## The density, elastic constant C33 and bulk modulus of crystals that contain tellurium

Calculations with PET-MAD-S 1.6 in UPET provided the density, elastic constant C33 and bulk modulus of 12 crystals that contain tellurium, which are listed in the table below.

```
crystal,structure,density (g/cm³),C33 (GPa),bulk modulus (GPa)
CsLiTeO4,I-4,3.833,39,27.9
Li2AlGaTe4,I-4,4.296,42,28.5
NaIn3Sb2Te2,P-4m2,4.900,44,31.3
Li5GaTeN2,P4/mmm,3.001,165,38.3
Mg4Te3S,P-4m2,3.475,50,39.3
CdPb3Te2Se2,R3m,7.803,60,43.9
ZnBe3Hg2Te6,P3m1,6.285,109,46.8
Be2Cd2Te3Se,R3m,5.408,105,47.4
Mg6Te5Se,P-3m1,4.715,93,48.4
NaSc2AgTe3Se,P4/mmm,5.513,141,62.1
Zn4TeSeS2,P3m1,4.905,124,62.7
MoTeO6,P4mm,4.837,374,180.4
```

In general, a higher bulk modulus goes with a higher elastic constant C33, although the trend is not strict. One counterexample is Mg6Te5Se, whose bulk modulus of 48.4 GPa is higher than that of Li5GaTeN2 (38.3 GPa). Its elastic constant C33 of 93 GPa is nevertheless lower than the 165 GPa found for Li5GaTeN2. Among these crystals, MoTeO6 has the highest bulk modulus, at 180.4 GPa, and CsLiTeO4 the lowest, at 27.9 GPa.